Hydrogen interstitials: defect formation energy and maximum gap near the Fermi level

For 18 hydrogen interstitials, defect formation energy and maximum gap near the Fermi level were calculated with PBE, using VASP.

<table>
<tr><th>crystal</th><th>crystal structure</th><th>defect</th><th>defect formation energy (eV)</th><th>max. gap near the Fermi level (eV)</th></tr>
<tr><td>GaP</td><td>R-3m</td><td>H interstitial, cell of 29 atoms</td><td>1.27</td><td>0.95</td></tr>
<tr><td>InAu7O4</td><td>C2/m</td><td>H interstitial, cell of 37 atoms</td><td>0.71</td><td>0.47</td></tr>
<tr><td>MgZnO2</td><td>P3m1</td><td>H interstitial, cell of 37 atoms</td><td>1.57</td><td>1.54</td></tr>
<tr><td>HfCdO3</td><td>Cm</td><td>H interstitial, cell of 31 atoms</td><td>1.34</td><td>1.92</td></tr>
<tr><td>Al2O3</td><td>C2/m</td><td>H interstitial, cell of 61 atoms</td><td>3.10</td><td>2.31</td></tr>
<tr><td>NbN</td><td>I4_1md</td><td>H interstitial, cell of 37 atoms</td><td>1.25</td><td>0.36</td></tr>
<tr><td>SiC</td><td>P6_3mc</td><td>H interstitial, +1.2% biaxial strain in the (0001) plane, cell of 33 atoms</td><td>3.07</td><td>1.44</td></tr>
<tr><td>CaO</td><td>I4/mmm</td><td>H interstitial, +3% biaxial strain in the (001) plane, cell of 33 atoms</td><td>2.73</td><td>3.22</td></tr>
<tr><td>ScGaN2</td><td>P-4m2</td><td>H interstitial, cell of 33 atoms</td><td>1.38</td><td>1.82</td></tr>
<tr><td>Al4As3P</td><td>Amm2</td><td>H interstitial, cell of 33 atoms</td><td>1.83</td><td>1.24</td></tr>
<tr><td>ZrO2</td><td>fluorite</td><td>H interstitial, cell of 25 atoms</td><td>2.85</td><td>1.49</td></tr>
<tr><td>Li3N</td><td>P6/mmm</td><td>H interstitial, +1% biaxial strain in the (0001) plane, cell of 33 atoms</td><td>0.37</td><td>0.81</td></tr>
<tr><td>HfO2</td><td>P2_1/c</td><td>H interstitial, cell of 25 atoms</td><td>2.57</td><td>3.96</td></tr>
<tr><td>ZnAl4CdO8</td><td>F-43m</td><td>H interstitial, cell of 29 atoms</td><td>2.89</td><td>2.84</td></tr>
<tr><td>YScInN3</td><td>P3m1</td><td>H interstitial, cell of 25 atoms</td><td>1.20</td><td>0.92</td></tr>
<tr><td>Hf3TiO8</td><td>I-42m</td><td>H interstitial, cell of 25 atoms</td><td>2.05</td><td>3.29</td></tr>
<tr><td>BN</td><td>wurtzite</td><td>H interstitial, +2.4% biaxial strain in the (0001) plane, cell of 49 atoms</td><td>4.37</td><td>2.78</td></tr>
<tr><td>GaInO3</td><td>R32</td><td>H interstitial, cell of 41 atoms</td><td>0.97</td><td>1.32</td></tr>
</table>

A higher defect formation energy is mostly found in crystals whose maximum gap near the Fermi level is larger. An exception: the H interstitial in HfO2 has a larger maximum gap near the Fermi level than the H interstitial in Al2O3 (3.96 eV against 2.31 eV), while its defect formation energy is lower (2.57 eV against 3.10 eV). Maximum gap near the Fermi level ranges from 0.36 eV for the H interstitial in NbN to 3.96 eV for the H interstitial in HfO2. All defects are neutral, and their energies are for atoms exchanged with the pure elements.